## Survey of bromine-doped crystals with respect to maximum gap near the Fermi level and distance to the site's neighbours

The table below lists the maximum gap near the Fermi level and distance to the site's neighbours of 11 bromine-doped crystals, calculated with PBEsol in the unnamed plane-wave code.

```
crystal   crystal structure                             defect  max. gap near the Fermi level (eV)  mean distance to neighbours (Å)
C                   diamond         Br-doped, cell of 54 atoms                                 2.0                            1.943
LaAlO3                 R-3c         Br-doped, cell of 40 atoms                                 2.7                            2.261
SrTiO3               I4/mcm         Br-doped, cell of 40 atoms                                 1.9                            2.420
MoS2                      –  Br-doped, sheet, cell of 36 atoms                                 1.6                            2.622
ZnS                     R3m         Br-doped, cell of 30 atoms                                 1.9                            2.626
Ga2CdS4                 I-4         Br-doped, cell of 35 atoms                                 2.0                            2.648
MgS                  P6_3mc         Br-doped, cell of 48 atoms                                 2.9                            2.733
In2TeSe                   –  Br-doped, sheet, cell of 36 atoms                                 1.2                            2.826
Sn2SeS3                R-3m         Br-doped, cell of 24 atoms                                 0.7                            2.875
Zr3HfSe8                  –  Br-doped, sheet, cell of 36 atoms                                 0.8                            2.876
Sb4Te3S3                  –  Br-doped, sheet, cell of 20 atoms                                 0.7                            3.100
```

As a rule, the crystals whose maximum gap near the Fermi level is larger are those whose distance to the site's neighbours is smaller. The tendency is not without exceptions. The tendency does not hold for Br-doped MgS and Br-doped SrTiO3: with 2.9 eV the maximum gap near the Fermi level of Br-doped MgS is larger than the 1.9 eV of Br-doped SrTiO3, while the distance to the site's neighbours of Br-doped MgS, 2.733 Å, is larger than that of Br-doped SrTiO3, 2.420 Å. The tendency likewise fails for Br-doped Ga2CdS4 relative to Br-doped MoS2. With values of 2.0 eV and 1.6 eV, the maximum gap near the Fermi level of Br-doped Ga2CdS4 is larger, whereas its distance to the site's neighbours (2.648 Å) is larger than that of Br-doped MoS2 (2.622 Å). The mean maximum gap near the Fermi level is 0.9 eV for the 3 crystals that contain selenium and 2.0 eV for all other crystals in the table.